None of the numbers in this table were measured. They are the band gap, Fermi velocity, minimum optical phonon frequency and density of 7 crystals of space group P-4m2, computed with PBEsol in VASP 6.6.1.

| crystal | band gap (eV) | mean Fermi velocity (×10⁵ m/s) | min. optical phonon at Γ (cm⁻¹) | density (g/cm³) |
|---|---|---|---|---|
| ZnCuO2 | 0.0 | 2.0 | 101 | 5.80 |
| HfTaC2 | 0.0 | 6.0 | 126 | 10.91 |
| Co2NF | 0.0 | 1.9 | 122 | 6.27 |
| Cu2AsF | 0.0 | 7.0 | 41 | 6.27 |
| GaTlBi2 | 0.0 | 6.3 | 18 | 10.35 |
| InNiSb2 | 0.0 | 5.2 | 52 | 6.32 |
| Ni2NCl | 0.0 | 1.5 | 146 | 5.57 |

Of all the crystals in the table, Ni2NCl has the highest minimum optical phonon frequency, at 146 cm⁻¹, and GaTlBi2 has the lowest, at 18 cm⁻¹. Crystals with a higher Fermi velocity tend to have a lower minimum optical phonon frequency. One exception is HfTaC2. Its Fermi velocity of 6.0 ×10⁵ m/s is higher than the 2.0 ×10⁵ m/s of ZnCuO2, but its minimum optical phonon frequency, at 126 cm⁻¹, is higher than that of ZnCuO2, at 101 cm⁻¹.